Calculations with PBE in the unnamed plane-wave code gave the mean nearest-neighbour distances shown here. The set covers 14 crystals that contain tellurium. The mean atomic mass is not a calculated result. It follows from the formula.

```
crystal        structure  mean atomic mass (u)  mean nearest-neighbour distance (Å)
Zn2TeS              P3m1                 72.60                                 2.44
MgZnTe2            P-4m2                 86.22                                 2.72
CdTe            wurtzite                120.00                                 2.87
AuTe2I              Pmma                144.77                                 2.91
Lu8Te              P-62m                169.71                                 3.23
Hg5TeSe3S           Imm2                139.95                                 2.70
Zn2Pb2Te3Se          R3m                125.87                                 2.80
Cd3Hg3Te2SeS3       P31m                114.11                                 2.65
Pt3Te4              R-3m                156.52                                 2.67
In2TeS2             Imm2                 84.27                                 2.60
PdTe2               Pa-3                120.54                                 2.77
ZnTe           rock salt                 96.49                                 2.89
Fe2TeO6         P4_2/mnm                 37.25                                 1.91
Cu3TeS3Cl            R3m                 56.23                                 2.33
```

The mean nearest-neighbour distance is largest for Lu8Te and smallest for Fe2TeO6. The two values are 3.23 Å and 1.91 Å. A larger mean nearest-neighbour distance usually goes with a higher mean atomic mass in this table. Compare ZnTe and Pt3Te4. ZnTe has the larger mean nearest-neighbour distance, 2.89 Å against 2.67 Å. Its mean atomic mass, 96.49 u, is still lower than the 156.52 u of Pt3Te4. Mean nearest-neighbour distance: 2.72 Å for MgZnTe2, 2.67 Å for Pt3Te4. Mean atomic mass: 86.22 u and 156.52 u. Close in the first, clearly apart in the second.